For each of 16 point defects in crystals that contain sulfur, density of states near the Fermi level and substitution energy are given. These were obtained with rVV10, run in the unnamed plane-wave code.

| crystal | crystal structure | defect | DOS within 0.4 eV of the Fermi level (states/eV per atom) | substitution energy (eV) |
|---|---|---|---|---|
| Sb2AsS2 | C2/m | C-doped, cell of 30 atoms | 0.13 | 3.1 |
| Ta2W2TeS7 | P3m1 | P-doped, cell of 36 atoms | 0.38 | 2.1 |
| NbMoS4 | Cm | Te-doped, cell of 36 atoms | 0.55 | 1.2 |
| Pt5Se8S2 | Cm | Bi-doped, cell of 30 atoms | 0.27 | 1.0 |
| NbS2 | CdI2 type | N-doped, cell of 27 atoms | 0.49 | 0.8 |
| TiS2 | CdI2 type | Se-doped, cell of 27 atoms | 0.26 | 0.5 |
| PdS2 | Pbca | Cl-doped, cell of 24 atoms | 0.26 | 0.4 |
| TaPt3Se4S4 | P3m1 | I-doped, cell of 36 atoms | 0.26 | 0.3 |
| VPt3S8 | P-3m1 | Fe-doped, cell of 36 atoms | 0.41 | 0.2 |
| NbS3 | P-1 | Ta-doped, cell of 32 atoms | 0.19 | 0.2 |
| Hf3Te2S4 | P3m1 | Zr-doped, cell of 36 atoms | 0.25 | -0.1 |
| TaS2 | R3m | Br-doped, cell of 24 atoms | 0.45 | -0.1 |
| VMoTe3S | P3m1 | I-doped, cell of 24 atoms | 0.37 | -0.5 |
| Cd2SeS | P4/nmm | Cl-doped, cell of 32 atoms | 0.08 | -1.1 |
| Hf2TeSeS2 | P3m1 | Cl-doped, cell of 24 atoms | 0.30 | -1.4 |
| Hf4TaTe4S6 | P-3m1 | Cl-doped, cell of 60 atoms | 0.39 | -1.5 |

The density of states near the Fermi level ranges from 0.08 states/eV per atom for Cl-doped Cd2SeS to 0.55 states/eV per atom for Te-doped NbMoS4. The substitution energy and the density of states near the Fermi level vary independently of each other in this set, as far as can be seen. The 3 crystals that contain niobium have a mean density of states near the Fermi level of 0.41 states/eV per atom, the others a mean of 0.29 states/eV per atom.

Neutral defects are considered. Energies are given for atoms exchanged with the pure elements.